### Computed formation energy and lattice parameter a across crystals of space group P3m1 that contain carbon

Below are 13 crystals of space group P3m1 that contain carbon with their formation energy and lattice parameter a. All values were calculated in VASP at the PBEsol level.

| crystal | formation energy (eV/atom) | a (Å) |
|---|---|---|
| Ge2SnPb4C3 | 1.0317 | 3.57 |
| TaNb2Si3C6 | -0.0081 | 3.21 |
| Ta3Al2Mo3C4 | -0.4389 | 3.05 |
| Cr4MoAs4C | -0.0472 | 3.06 |
| NbSiGeC | 0.1482 | 3.67 |
| Ta2VWC2 | -0.4822 | 3.04 |
| CdSiTeC | 0.6784 | 3.86 |
| V7GeSnC7 | 0.2101 | 3.34 |
| Si5Sn3C4 | 0.5109 | 3.31 |
| VW3CN3 | -0.5136 | 2.84 |
| Si5Sn6C | 0.4853 | 4.07 |
| Si2Sn3C3 | 0.7350 | 3.52 |
| Zr4Hf2CN5 | -1.8277 | 3.22 |

The largest lattice parameter a in the table is that of Si5Sn6C (4.07 Å), the smallest that of VW3CN3 (2.84 Å). Most crystals with a larger lattice parameter a have a higher formation energy too, but the trend is not strict. Against the trend, NbSiGeC has a formation energy of 0.1482 eV/atom, lower than the 0.5109 eV/atom of Si5Sn3C4, even though its lattice parameter a of 3.67 Å is larger than the 3.31 Å of Si5Sn3C4. Similar lattice parameter a, different formation energy: TaNb2Si3C6 has 3.21 Å and -0.0081 eV/atom, Zr4Hf2CN5 has 3.22 Å and -1.8277 eV/atom.